Crystals of three elements, with computed density, mean nearest-neighbour distance and formation energy

The table below lists the density, mean nearest-neighbour distance and formation energy of 11 crystals of three elements, as calculated with r2SCAN in VASP.

\begin{tabular}{lrrrr}
\hline
crystal & structure & density (g/cm³) & mean nearest-neighbour distance (Å) & formation energy (eV/atom) \\
\hline
Al6C3N2 & R-3m & 3.1 & 1.8974 & -0.6961 \\
HfTa2N3 & P2/m & 14.7 & 2.1985 & -1.3194 \\
Nb2BAs & P6\_3/mmc & 7.6 & 2.3858 & -0.8050 \\
V2Si3Ge & C2 & 5.5 & 2.4777 & -0.3204 \\
Nb3AsP2 & Cc & 7.0 & 2.5383 & -0.9937 \\
Mg3WS6 & Fm-3m & 3.5 & 2.5507 & -0.4154 \\
K2PtBr4 & P4/mmm & 4.1 & 2.7255 & -1.4038 \\
PdBiTe & P2\_13 & 9.7 & 2.7772 & -0.3527 \\
CuPbSe2 & P4/mmm & 7.7 & 2.7910 & -0.1515 \\
LaAuSn & P6\_3mc & 9.6 & 2.9394 & -0.9701 \\
Cd2Pb3Te5 & C2/m & 7.7 & 3.0684 & -0.4530 \\
\hline
\end{tabular}

When the formation energy is compared with the mean nearest-neighbour distance, no consistent pattern is found for these crystals. At one end of the range lies CuPbSe2, whose formation energy of -0.1515 eV/atom is the highest in the table. At the other end lies K2PtBr4, with -1.4038 eV/atom.